For 9 crystals that contain silver we calculated the Young's modulus, elastic constant C33, mean nearest-neighbour distance and Debye temperature with r2SCAN, running GPAW 26.7.0, and the results are summarised below.

```
crystal             Young's modulus (GPa)  C33 (GPa)  mean nearest-neighbour distance (Å)  elastic Debye temperature (K)
Zn2AlAgS4 (I-42m)                    76.1         98                                2.314                          326.0
GaInAg2S4 (I-42m)                    49.3         87                                2.390                          229.2
Al2AgAsSe2 (I-4m2)                   60.9         91                                2.469                          259.1
GaAgSe2 (I-42d)                      42.2         68                                2.482                          190.5
InCd2AgSe4 (I-42m)                   39.1         62                                2.622                          175.8
GaAgTe2 (I-42d)                      48.4         60                                2.674                          188.1
GaAgHg2Te4 (I-4)                     41.4         55                                2.712                          156.5
BaAg2S2 (P-3m1)                      54.0         96                                2.765                          217.0
AgInTe2 (I-42d)                      38.6         53                                2.797                          161.7
```

Of these crystals, AgInTe2 has the largest mean nearest-neighbour distance, at 2.797 Å, whilst Zn2AlAgS4 has the smallest mean nearest-neighbour distance, at 2.314 Å. The Debye temperature generally runs against the mean nearest-neighbour distance: where one is larger, the other is usually lower. The tendency does not hold for BaAg2S2 against InCd2AgSe4: the mean nearest-neighbour distance is larger for BaAg2S2 (2.765 Å against 2.622 Å), whereas its Debye temperature is higher (217.0 K against 175.8 K).